## Phosphorus-doped crystals: distance to the site's neighbours and change in volume per atom

Below you find the distance to the site's neighbours and change in volume per atom of 10 phosphorus-doped crystals. None of these values were measured. They were calculated with PET-OMat-S in UPET 0.3.1.

```
crystal,crystal structure,defect,mean distance to neighbours (Å),change in volume (%)
Se,P3_121,"P-doped, −0.8% biaxial strain in the (0001) plane, cell of 27 atoms",2.3310,-1.144
Si7Ge5,P3m1,"P-doped, cell of 36 atoms",2.4009,-0.349
SiGe,P-6m2,"P-doped, cell of 36 atoms",2.4165,-0.151
GaInSe2,P4/mmm,"P-doped, cell of 32 atoms",2.6885,-0.144
Si3Sn,R3m,"P-doped, cell of 28 atoms",2.4271,-0.140
Nb3S4,P6_3/m,"P-doped, cell of 28 atoms",2.5748,-0.085
Si3Ge4,Imm2,"P-doped, cell of 28 atoms",2.4360,-0.002
SiC,P6_3mc,"P-doped, −1.6% biaxial strain in the (0001) plane, cell of 32 atoms",2.1071,1.594
ZrHfN2,P4/nmm,"P-doped, cell of 32 atoms",2.4375,3.438
NaFeO2,R-3m,"P-doped, cell of 28 atoms",2.3525,5.549
```

Sorting the crystals by change in volume per atom does not sort them by distance to the site's neighbours. No clear link between the two appears here.